Calculated transverse speed of sound and mean nearest-neighbour distance of crystals of space group Pm that contain oxygen

Set: 20 crystals of space group Pm that contain oxygen. Quantities: transverse speed of sound and mean nearest-neighbour distance. Source: MACE-MPA-0 calculations in MACE.

```
crystal        transverse speed of sound (km/s)  mean nearest-neighbour distance (Å)
Ba2SrPb3O9                                 1.71                                2.299
IrRu2MoO8                                  3.09                                1.985
La2LuYO6                                   2.15                                2.289
TiSi2SnO8                                  5.17                                1.860
CdSiH2O4                                   3.60                                1.400
Mg3CoO4                                    3.79                                1.984
MgZn4Cd3O8                                 2.27                                2.044
ZrSi2SnO8                                  4.62                                1.877
MgMn2CdO4                                  2.36                                2.054
HfTiV2O8                                   2.53                                1.843
MgZnCd2O4                                  2.27                                2.048
La2YScO6                                   2.69                                2.162
Zr3Si4SnS2O14                              3.36                                1.758
La3Lu4YO12                                 2.91                                2.227
TiTaV2O8                                   2.80                                1.928
ZnCd2CuGe2O8                               2.39                                2.004
MgZn2HgO4                                  2.16                                2.032
HfSi2SnO8                                  4.33                                1.872
Rb2Y2S3O                                   2.53                                2.703
MgZnBi4O12                                 2.51                                2.118
```

The transverse speed of sound spans from 1.71 km/s for Ba2SrPb3O9 to 5.17 km/s for TiSi2SnO8. In most cases, where the mean nearest-neighbour distance is larger, the transverse speed of sound is lower.

Not all pairs follow the trend. Rb2Y2S3O has a larger mean nearest-neighbour distance than MgZn2HgO4 (2.703 Å vs. 2.032 Å). Its transverse speed of sound is higher, though: 2.53 km/s vs. 2.16 km/s. The same break in the trend appears for La3Lu4YO12 and ZnCd2CuGe2O8. The mean nearest-neighbour distance of La3Lu4YO12 (2.227 Å) is larger than that of ZnCd2CuGe2O8 (2.004 Å). Even so, the transverse speed of sound of La3Lu4YO12 (2.91 km/s) is higher than that of ZnCd2CuGe2O8 (2.39 km/s). Only one element is swapped, moving down its group. The transverse speed of sound goes down step by step: TiSi2SnO8 5.17 km/s, ZrSi2SnO8 4.62 km/s, HfSi2SnO8 4.33 km/s. The mean nearest-neighbour distance hardly separates TiSi2SnO8 (1.860 Å) from HfTiV2O8 (1.843 Å). The transverse speed of sound does, at 5.17 km/s and 2.53 km/s.